The table covers 7 fluorine interstitials. Its columns give the defect formation energy and maximum shift of a host atom, as calculated with LDA in CP2K.

| crystal | crystal structure | defect | defect formation energy (eV) | max. shift of a host atom (Å) |
|---|---|---|---|---|
| GaInSe2 | P-6m2 | F interstitial, cell of 33 atoms | -2.6 | 0.07 |
| Si4GeC3 | P-4m2 | F interstitial, cell of 33 atoms | -2.3 | 1.57 |
| Si | I-43m | F interstitial, cell of 47 atoms | -2.5 | 0.77 |
| Si3Ge4Sn | P3m1 | F interstitial, cell of 33 atoms | -2.9 | 0.04 |
| Si3Ge | C2 | F interstitial, cell of 25 atoms | -2.6 | 0.49 |
| TiMoTe4 | P-6m2 | F interstitial, +1.5% biaxial strain in the (0001) plane, cell of 25 atoms | -3.2 | 0.12 |
| AlP | wurtzite | F interstitial, cell of 37 atoms | -2.4 | 0.24 |

The maximum shift of a host atom ranges from 0.04 Å for the F interstitial in Si3Ge4Sn to 1.57 Å for the F interstitial in Si4GeC3. Crystals with a higher defect formation energy mostly have a larger maximum shift of a host atom as well.

The tendency does not hold for the F interstitial in GaInSe2 and the F interstitial in TiMoTe4. The defect formation energy of the F interstitial in GaInSe2 is higher: -2.6 eV against -3.2 eV. But its maximum shift of a host atom is smaller: 0.07 Å against 0.12 Å. Averaged over the 4 crystals that contain silicon, the maximum shift of a host atom is 0.72 Å. Averaged over the others, it is 0.14 Å.